# Results for molybdenum-doped crystals: maximum atomic spin moment and distance to the site's neighbours

The values below are maximum atomic spin moment and distance to the site's neighbours of 12 molybdenum-doped crystals, computed with PBEsol as implemented in the unnamed plane-wave code.

| crystal | crystal structure | defect | max. spin moment of an atom (μB) | mean distance to neighbours (Å) |
|---|---|---|---|---|
| Cu2O | Pn-3m | Mo-doped, cell of 48 atoms | 2.089 | 2.062 |
| Al2O3 | R-3c | Mo-doped, cell of 40 atoms | 1.778 | 2.063 |
| GaP | zinc blende | Mo-doped, cell of 32 atoms | 0.539 | 2.329 |
| FeNi3 | Cu3Au type | Mo-doped, cell of 32 atoms | 2.985 | 2.498 |
| MnNi3 | Cu3Au type | Mo-doped, cell of 32 atoms | 3.174 | 2.488 |
| Cu2ZnSnSe4 | I-4 | Mo-doped, cell of 32 atoms | 1.259 | 2.431 |
| NbPS4 | I-4 | Mo-doped, cell of 48 atoms | 0.410 | 2.264 |
| MgTe | wurtzite | Mo-doped, cell of 48 atoms | 2.760 | 2.751 |
| TaCo2 | cubic Laves | Mo-doped, cell of 24 atoms | 0.312 | 2.763 |
| Cu3PSe4 | I-42m | Mo-doped, cell of 40 atoms | 0.539 | 2.377 |
| TiPt3 | Cu3Au type | Mo-doped, cell of 32 atoms | 0.899 | 2.761 |
| BaSi2 | Pnma | Mo-doped, cell of 24 atoms | 0.974 | 2.516 |

Sorting by distance to the site's neighbours gives no clear order in maximum atomic spin moment. Mo-doped FeNi3 and Mo-doped BaSi2 have nearly the same distance to the site's neighbours, 2.498 Å and 2.516 Å, but clearly different maximum atomic spin moment: 2.985 μB against 0.974 μB.